### Crystals that contain zinc: calculated formation energy, density and mean nearest-neighbour distance

We report the formation energy, density and mean nearest-neighbour distance of 8 crystals that contain zinc, calculated at the PET-OMAD-S level with UPET. It should be borne in mind that such calculations cannot show whether every crystal considered here can be made, and some are purely hypothetical.

| crystal | structure | formation energy (eV/atom) | density (g/cm³) | mean nearest-neighbour distance (Å) |
|---|---|---|---|---|
| Zn4CdSe5 | I-4m2 | -0.644 | 5.45 | 2.462 |
| Zn2AsI | P-6m2 | -0.137 | 6.34 | 2.694 |
| ZnCd3HgSe5 | Cm | -0.505 | 6.14 | 2.559 |
| Zn3CdTeSe3 | R3m | -0.558 | 5.56 | 2.502 |
| Zn4SeS3 | P3m1 | -0.781 | 4.54 | 2.332 |
| Zn8SeS7 | P3m1 | -0.804 | 4.38 | 2.325 |
| YZnAu | I4mm | -0.562 | 9.86 | 2.894 |
| Zn2SiSnAs4 | I-4 | -0.153 | 5.17 | 2.426 |

The ranking by mean nearest-neighbour distance coincides fully with the ranking by density. Averaged over the 5 crystals that contain selenium, the density is 5.21 g/cm³. For the other crystals the mean is 7.12 g/cm³.